### Results for crystals that contain calcium: band gap and transverse speed of sound

For 15 crystals that contain calcium, the band gap and transverse speed of sound were calculated with PBE using VASP, and the results are given below. Mean atomic masses were taken from the formulas and did not come from the calculations.

| crystal | structure | band gap (eV) | mean atomic mass (u) | transverse speed of sound (km/s) |
|---|---|---|---|---|
| Ba3CaBr8 | Pm-3m | 3.9 | 91 | 1.270 |
| Ba3CaCl8 | Pm-3m | 4.8 | 61 | 1.723 |
| SrCaCd2 | Heusler | 0.0 | 88 | 1.830 |
| Sr3Ca5 | I4/mmm | 0.0 | 58 | 1.864 |
| CsCaCl3 | cubic perovskite | 5.3 | 56 | 2.176 |
| CaIr2 | cubic Laves | 0.0 | 142 | 2.201 |
| CaCd2As2 | P-3m1 | 0.2 | 83 | 2.284 |
| CaZn6CdS8 | P-42m | 1.9 | 50 | 2.389 |
| CaCu5 | P6/mmm | 0.0 | 60 | 2.508 |
| K5Ca2P3 | I4/mmm | 0.5 | 37 | 2.701 |
| CaTaO3 | cubic perovskite | 0.0 | 54 | 2.933 |
| Ca6AsPCl6 | P4/mmm | 1.8 | 40 | 3.266 |
| BaCaRu2O6 | Fm-3m | 0.0 | 48 | 3.524 |
| CaS | rock salt | 2.4 | 36 | 3.932 |
| CaAl2 | P6/mmm | 0.0 | 31 | 4.061 |

As a tendency, the transverse speed of sound was lower for crystals with a higher mean atomic mass. One exception was CaIr2: its mean atomic mass was higher than that of Ba3CaCl8 (142 u against 61 u), yet its transverse speed of sound was higher (2.201 km/s against 1.723 km/s). CaCd2As2 and Sr3Ca5 formed a further exception: CaCd2As2 had the higher mean atomic mass of the two (83 u against 58 u), yet its transverse speed of sound of 2.284 km/s was higher than the 1.864 km/s of Sr3Ca5. Of all entries, the transverse speed of sound of CaAl2 was highest (4.061 km/s), and that of Ba3CaBr8 was lowest (1.270 km/s). Measured band gaps are usually larger than those calculated with PBE. Calculations of this kind did not show whether all of these crystals can be made, and some exist only on paper.